**Calculated density of states near the Fermi level and lattice parameter a of crystals of space group P4/mmm that contain hydrogen**

Calculated values of density of states near the Fermi level and lattice parameter a are reported here for 11 crystals of space group P4/mmm that contain hydrogen. They were obtained with VASP at the PBEsol level.

| crystal | DOS within 0.2 eV of the Fermi level (states/eV per atom) | a (Å) |
|---|---|---|
| Mg2AgH3O | 0.08 | 4.0236 |
| LiCdH2 | 0.17 | 3.8969 |
| InH2F | 0.07 | 3.7584 |
| SrLi2CdH6 | 0.10 | 3.6271 |
| ZnCuH2 | 0.24 | 3.6217 |
| LiZnH2 | 0.16 | 3.5662 |
| GaH2F | 0.06 | 3.4072 |
| MgInHC | 0.12 | 3.3811 |
| LiCuH2 | 0.12 | 3.3664 |
| MgNiH2 | 0.17 | 3.2521 |
| MgAlHC | 0.11 | 3.0219 |

ZnCuH2 shows the highest density of states near the Fermi level of all entries, 0.24 states/eV per atom. At the other end of the range lies GaH2F, with 0.06 states/eV per atom. The data do not reveal any clear connection between the density of states near the Fermi level and the lattice parameter a.